Maximum atomic spin moment, distance to the site's neighbours and substitution energy of point defects in crystals that contain selenium

Each of the 7 point defects in crystals that contain selenium in this table has its maximum atomic spin moment, distance to the site's neighbours and substitution energy given, calculated with PBE+D3(BJ) in the unnamed plane-wave code.

```
crystal   crystal structure                                                                defect  max. spin moment of an atom (μB)  mean distance to neighbours (Å)  substitution energy (eV)
SnSeS                  P3m1                                             N-doped, cell of 36 atoms                              0.58                             2.24                      3.14
WMoSeS3                P3m1                                            Fe-doped, cell of 24 atoms                              1.79                             2.33                      2.83
W2SeS3                 P3m1    Fe-doped, +1% biaxial strain in the (0001) plane, cell of 24 atoms                              1.80                             2.35                      2.67
VWSeS3                 P3m1                                            Cr-doped, cell of 24 atoms                              0.96                             2.37                      0.65
WMoSe2S2               P3m1                                            Fe-doped, cell of 24 atoms                              1.80                             2.40                      2.26
TaWSe3S                P3m1                                             V-doped, cell of 24 atoms                              0.90                             2.46                      0.45
VSe2              CdI2 type  As-doped, +1.5% biaxial strain in the (0001) plane, cell of 24 atoms                              0.72                             2.50                      0.96
```

Crystals with a higher substitution energy mostly have a smaller distance to the site's neighbours. Fe-doped WMoSe2S2 and Cr-doped VWSeS3 go against this. Fe-doped WMoSe2S2 has the higher substitution energy, 2.26 eV to 0.65 eV, while its distance to the site's neighbours of 2.40 Å is larger than the 2.37 Å of Cr-doped VWSeS3. The substitution energy ranges from 0.45 eV for V-doped TaWSe3S up to 3.14 eV for N-doped SnSeS.